# Calculated minimum direct gap and effective electron mass of crystals of space group F-43m that contain oxygen

Calculations with r2SCAN in GPAW gave the minimum direct gap and effective electron mass shown here. The table contains 12 crystals of space group F-43m that contain oxygen. These calculations start from structures relaxed with PBEsol. The mean atomic mass was taken from the formula, not from the calculations.

```
crystal     mean atomic mass (u)  minimum direct gap (eV)  electron mass (mₑ)
Li5SbO                        25                    1.294                0.19
TiSiO4                        23                    4.826                3.86
KCaHfNbO6                     45                    2.999                0.52
Li5BiO                        37                    0.603                0.08
KCaZrBiO6                     48                    2.276                0.35
BaSrHfTiO6                    55                    2.987                0.67
Li5PO                         12                    1.160                0.21
Li5AsO                        18                    0.898                0.15
SnSiO4                        35                    3.757                0.50
CsCaHfNbO6                    54                    2.943                0.54
KCaZrNbO6                     36                    2.890                0.51
ZnTeO4                        43                    2.485                0.32
```

The largest effective electron mass in the table belongs to TiSiO4, at 3.86 mₑ. The smallest belongs to Li5BiO, at 0.08 mₑ. The minimum direct gap mostly rises with the effective electron mass. Crystals with a larger effective electron mass usually show a larger minimum direct gap. CsCaHfNbO6 and SnSiO4 go against this tendency. CsCaHfNbO6 has the larger effective electron mass of the two (0.54 mₑ against 0.50 mₑ). Yet its minimum direct gap is smaller (2.943 eV against 3.757 eV). Consider the series Li5PO 0.21 mₑ, Li5AsO 0.15 mₑ, Li5SbO 0.19 mₑ, Li5BiO 0.08 mₑ. One element moves down its group, but the effective electron mass shows no steady trend.